### Table of outward shift of the neighbours, density of states near the Fermi level and defect formation energy for point defects in crystals that contain aluminium

The table lists 15 point defects in crystals that contain aluminium. For each, it gives the outward shift of the neighbours, density of states near the Fermi level and defect formation energy. All values were calculated with r2SCAN in the unnamed plane-wave code.

```
crystal     crystal structure                                                        defect  mean outward shift of neighbours (Å)  DOS within 0.4 eV of the Fermi level (states/eV per atom)  defect formation energy (eV)
Lu2AlGaB8                Amm2                                  Lu vacancy, cell of 23 atoms                                -0.017                                                       0.14                         3.958
TaAl4Ir5               P4/mmm             Al-on-Ir antisite (8-fold site), cell of 40 atoms                                 0.046                                                       0.22                         2.515
Al5Mo                    R-3c  Mo-on-Al antisite (next to 10 Al and 2 Mo), cell of 48 atoms                                -0.024                                                       0.28                         2.390
Ca2Al7Cu                 P4mm                  Ca vacancy (next to 16 Al), cell of 39 atoms                                -0.030                                                       0.28                         2.737
Nb3AlC2              P6_3/mmc                    Nb vacancy (3-fold site), cell of 47 atoms                                 0.002                                                       0.28                         3.860
ZrAl3                  I4/mmm                    Al vacancy (site 2 of 3), cell of 39 atoms                                -0.030                                                       0.29                         2.507
NbAlCo2               Heusler                           Al-on-Nb antisite, cell of 32 atoms                                -0.005                                                       0.30                         0.310
TiAl6Mo                  C2/m    Al vacancy (next to 8 Al, 2 Mo and 2 Ti), cell of 23 atoms                                -0.019                                                       0.36                         1.920
HfNbAlC                 P-3m1                                  Al vacancy, cell of 31 atoms                                -0.008                                                       0.42                         3.219
Sc2AlSi2               P4/mbm                                  Si vacancy, cell of 29 atoms                                -0.023                                                       0.42                         2.005
TiAl5Co                P4/mmm            Co-on-Al antisite (11-fold site), cell of 28 atoms                                -0.081                                                       0.44                         0.843
Al4CoIr2                 R-3m            Ir-on-Al antisite (13-fold site), cell of 28 atoms                                 0.011                                                       0.54                         2.460
Al2CoNi                  P2_1                           Al-on-Ni antisite, cell of 32 atoms                                 0.034                                                       0.57                         0.555
Ti3Al5Co4                  Pm             Al-on-Ti antisite (site 2 of 3), cell of 24 atoms                                -0.003                                                       0.62                         0.694
LiAlNi4Se8              F-43m                                  Ni vacancy, cell of 27 atoms                                 0.005                                                       0.62                         1.905
```

The defect formation energy and the density of states near the Fermi level tend to move in opposite directions. A higher defect formation energy usually comes with a lower density of states near the Fermi level. The Al vacancy in HfNbAlC and the Mo-on-Al antisite in Al5Mo break this trend. The Al vacancy in HfNbAlC has the higher defect formation energy of the two, 3.219 eV against 2.390 eV. Yet its density of states near the Fermi level is higher: 0.42 states/eV per atom against 0.28 states/eV per atom.

Each defect is neutral. The energies assume that atoms go to or come from the pure elements.